A table of band gap, ionisation energy and electron affinity for single layers

We calculated the band gap, ionisation energy and electron affinity of 10 single layers with PBE in GPAW with local orbitals, and the results are listed below. Before these calculations, all structures were relaxed with PBEsol.

```
crystal      band gap (eV)  ionisation energy (eV)  electron affinity (eV)
ZrHf2Se2S4           0.674                   5.827                   5.153
ZrHfSeS3             0.675                   5.997                   5.322
ZrHf2SeS5            0.818                   6.005                   5.187
BiSb3Te2Se4          0.888                   5.315                   4.427
ZrHf2S6              1.040                   6.309                   5.269
TaHgSeS2             1.627                   5.942                   4.315
TiGeO3               1.695                   5.582                   3.887
HgPSeS2              1.748                   5.832                   4.084
MgTiO3               3.449                   5.151                   1.702
GeSiO3               4.480                   5.754                   1.274
```

Of all the crystals in the table, ZrHf2S6 has the highest ionisation energy at 6.309 eV, while MgTiO3 has the lowest ionisation energy at 5.151 eV. If you sort the crystals by electron affinity, the ionisation energy generally climbs along with it, if not at every single step. ZrHf2Se2S4 goes against this: its electron affinity is larger than that of TaHgSeS2 (5.153 eV against 4.315 eV), yet its ionisation energy is lower (5.827 eV against 5.942 eV). Taking the 6 crystals that contain sulfur on their own, their ionisation energy averages 5.985 eV. For the remaining crystals the mean is 5.450 eV.